Effective electron mass and band gap of crystals that contain fluorine

For 6 crystals that contain fluorine, the effective electron mass and band gap were calculated with r2SCAN in the unnamed plane-wave code, and the results are collected in the table. Before these calculations, the structures were relaxed with a different method, PBEsol.

| crystal | electron mass (mₑ) | band gap (eV) |
|---|---|---|
| MnNiF4 (Cmmm) | 2.46 | 1.71 |
| Li3Ag2F5 (Immm) | 0.95 | 1.35 |
| Ca4BrClF6 (Pm) | 0.62 | 5.70 |
| Na4AgBr2F3 (Immm) | 0.57 | 2.17 |
| Sr2CaF6 (Immm) | 0.54 | 7.74 |
| Ba2SrF6 (P-3m1) | 0.51 | 7.45 |

Of the crystals in the table, MnNiF4 has the largest effective electron mass at 2.46 mₑ, and Ba2SrF6 has the smallest, at 0.51 mₑ. Crystals with a larger effective electron mass tend to have a smaller band gap. One counterexample is MnNiF4, whose effective electron mass of 2.46 mₑ is larger than that of Li3Ag2F5 (0.95 mₑ), although its band gap, 1.71 eV, is larger than the 1.35 eV of Li3Ag2F5.